The table below lists the surface energy and mean nearest-neighbour distance of 16 films that contain oxygen, all calculated with SevenNet-0 in SevenNet.

| crystal | crystal structure | film | surface energy (J/m²) | mean nearest-neighbour distance (Å) |
|---|---|---|---|---|
| AlGaO3(100) | C2/m | 11.8 Å | 0.4 | 1.8213 |
| Zn3GeO4(11-20) | R3m | 5.1 Å | 0.4 | 1.9051 |
| MgCO3(110) | Pnma | 4.7 Å | 0.5 | 1.4218 |
| ZnSnO3(001) | C2/m | 6.0 Å | 0.6 | 1.9592 |
| CuO(101) | P4_2/mmc | 12.6 Å | 0.6 | 1.9070 |
| TiO2(001) | P2_1/c | 10.0 Å | 0.6 | 1.8487 |
| LiNbO3(11-20) | R3c | 5.2 Å | 0.8 | 1.8818 |
| Zn2SiO4(010) | Pbam | 14.1 Å | 0.8 | 1.8593 |
| Mg5ZnO6(010) | Cmmm | 12.7 Å | 0.8 | 2.1168 |
| Sr2TiO4(100) | I4/mmm | 5.8 Å | 1.0 | 2.1022 |
| SnO2(100) | rutile | 4.8 Å | 1.0 | 2.0328 |
| LaY3O6(11-20) | P3m1 | 7.4 Å | 1.1 | 2.2101 |
| MgZnO2(010) | Cm | 6.5 Å | 1.1 | 1.9275 |
| MgZnCdO3(11-20) | P3m1 | 6.3 Å | 1.1 | 2.0021 |
| LiTaO3(11-20) | R3c | 7.7 Å | 1.2 | 1.9100 |
| SrHfO3(100) | Pnma | 11.6 Å | 1.2 | 2.1202 |

Crystals with a higher surface energy tend to have a larger mean nearest-neighbour distance as well, though not necessarily without exceptions. LiTaO3(11-20) and Mg5ZnO6(010) run against this pattern. LiTaO3(11-20) has the higher surface energy (1.2 J/m² vs. 0.8 J/m²), and still its mean nearest-neighbour distance, 1.9100 Å, is smaller than the 2.1168 Å found for Mg5ZnO6(010). Another case runs against the tendency as well. Although the surface energy of TiO2(001) (0.6 J/m²) is higher than that of Zn3GeO4(11-20) (0.4 J/m²), the mean nearest-neighbour distance of TiO2(001) is smaller than that of Zn3GeO4(11-20), with 1.8487 Å against 1.9051 Å. The mean nearest-neighbour distance is largest for LaY3O6(11-20) (2.2101 Å) and smallest for MgCO3(110) (1.4218 Å).